# Maximum atomic spin moment and gap between filled and empty levels calculated for point defects in crystals that contain oxygen

The table below lists the maximum atomic spin moment and gap between filled and empty levels of 15 point defects in crystals that contain oxygen. All values were calculated with HSE06 in VASP 6.6.1. All calculations used structures that had been relaxed beforehand with r2SCAN.

| crystal | crystal structure | defect | max. spin moment of an atom (μB) | gap between filled and empty levels (eV) |
|---|---|---|---|---|
| WPbO4 | P2_13 | Bi-doped, cell of 24 atoms | 0.25 | 0.000 |
| In2CdO4 | spinel | Zn-doped, cell of 56 atoms | 0.12 | 0.000 |
| CaMoO4 | I4_1/a | Na-doped, cell of 48 atoms | 0.10 | 0.000 |
| Mg2ZnCdO4 | Cm | Zn vacancy (site 1 of 2), cell of 31 atoms | 0.38 | 0.000 |
| MgTiO3 | R3c | In-doped, cell of 40 atoms | 0.17 | 0.000 |
| LiTaO3 | R3c | Se-doped, cell of 40 atoms | 0.47 | 0.000 |
| CdO | wurtzite | Cd vacancy, cell of 35 atoms | 0.45 | 0.165 |
| Ta2O5 | Cmmm | 8.33% Pd | 0.36 | 0.211 |
| Bi2SeO2 | I4/mmm | Cr-doped, cell of 25 atoms | 2.89 | 0.759 |
| ZnAl2O4 | spinel | Ag-doped, cell of 56 atoms | 0.50 | 0.961 |
| Sc2Si2O7 | C2/m | 16.7% Pb | 0.31 | 1.222 |
| Y2O3 | P-3m1 | 5.56% As | 0.33 | 1.274 |
| MnH4Cl2O2 | C2/m | S-doped, cell of 36 atoms | 4.59 | 1.360 |
| Mg6NiO8 | Fm-3m | Li interstitial, cell of 61 atoms | 0.87 | 2.176 |
| HfSiO4 | I4_1/amd | C-doped, cell of 36 atoms | 0.77 | 2.805 |

- The mean gap between filled and empty levels is 0.055 eV for the 3 crystals that contain cadmium, and 0.897 eV for all the others.
- In most cases, a larger gap between filled and empty levels goes together with a larger maximum atomic spin moment.
- Compare Sc2Si2O7 with 16.7% Pb and Se-doped LiTaO3: the gap between filled and empty levels is larger for Sc2Si2O7 with 16.7% Pb (1.222 eV as opposed to 0.000 eV), yet the maximum atomic spin moment of Sc2Si2O7 with 16.7% Pb is smaller, at 0.31 μB against 0.47 μB.
- In the comparison of Y2O3 with 5.56% As with the Cd vacancy in CdO, the tendency is broken as well. The gap between filled and empty levels is 1.274 eV for Y2O3 with 5.56% As and 0.165 eV for the Cd vacancy in CdO, so Y2O3 with 5.56% As has the larger gap between filled and empty levels. The maximum atomic spin moment of Y2O3 with 5.56% As is still smaller, with 0.33 μB against 0.45 μB.